## Computed minimum optical phonon frequency, band gap and electronic permittivity for a set of crystals that contain fluorine

The following table gives 13 crystals that contain fluorine together with their minimum optical phonon frequency, band gap and electronic permittivity, as obtained from r2SCAN calculations run in the unnamed plane-wave code.

| crystal | structure | min. optical phonon at Γ (cm⁻¹) | band gap (eV) | electronic relative permittivity |
|---|---|---|---|---|
| PbIF | P4/nmm | 35.98 | 2.4 | 5.137 |
| PbF2 | fluorite | 104.65 | 4.9 | 3.176 |
| Cd3Br2Cl2F2 | Fmmm | -26.64 | 2.9 | 2.859 |
| LaLuF6 | P2/m | -70.95 | 7.1 | 2.341 |
| BaF2 | fluorite | 184.55 | 7.4 | 2.270 |
| CsBe2BO3F2 | R32 | 69.70 | 6.7 | 2.237 |
| RbCaF3 | cubic perovskite | 65.00 | 7.4 | 2.078 |
| MgF2 | fluorite | 256.72 | 7.3 | 2.061 |
| Cs2GeF6 | Fm-3m | 63.96 | 7.4 | 2.015 |
| MgF2 | rutile | 84.37 | 8.1 | 1.952 |
| CaZrF6 | Fm-3m | 17.96 | 7.7 | 1.898 |
| CaHfF6 | Fm-3m | 17.83 | 8.3 | 1.875 |
| CaSiF6 | Fm-3m | -33.85 | 8.3 | 1.784 |

MgF2 (fluorite) stands out with the highest minimum optical phonon frequency in the table (256.72 cm⁻¹), while the lowest minimum optical phonon frequency belongs to LaLuF6 (-70.95 cm⁻¹). If you compare the minimum optical phonon frequency with the electronic permittivity crystal by crystal, no clear trend appears. RbCaF3 and MgF2 (fluorite) have nearly the same electronic permittivity, 2.078 and 2.061, but clearly different values of minimum optical phonon frequency: 65.00 cm⁻¹ and 256.72 cm⁻¹. In the table of phonon frequencies, a negative entry is how an imaginary frequency is usually written. An imaginary frequency means that the structure is not stable in this form.